The table lists mean nearest-neighbour distance, energy above the bulk, band gap and work function for 7 single layers. We compute every value with PBE+D3(BJ), running VASP.

```
crystal      mean nearest-neighbour distance (Å)  energy above the bulk (J/m²)  band gap (eV)  work function (eV)
LiC12                                       1.50                         0.329           0.00                 3.3
PtTe                                        2.60                         1.023           0.00                 4.6
Ti2SeS2                                     2.34                         0.426           0.00                 4.6
Sc2Bi2As3I3                                 2.79                         0.444           0.00                 5.0
Ta2WS6                                      2.43                         0.566           0.00                 5.9
VMoS4                                       2.36                         0.580           0.00                 5.9
CrCo3O8                                     1.88                         0.313           0.00                 7.5
```

The energy above the bulk runs from 0.313 J/m² for CrCo3O8 up to 1.023 J/m² for PtTe. The table shows a clear tendency. Crystals whose mean nearest-neighbour distance is larger mostly have an energy above the bulk that is higher too. Not every pair follows it. Sc2Bi2As3I3 has a mean nearest-neighbour distance of 2.79 Å and VMoS4 one of 2.36 Å, but the energy above the bulk of Sc2Bi2As3I3 is 0.444 J/m², which is lower than the 0.580 J/m² of VMoS4.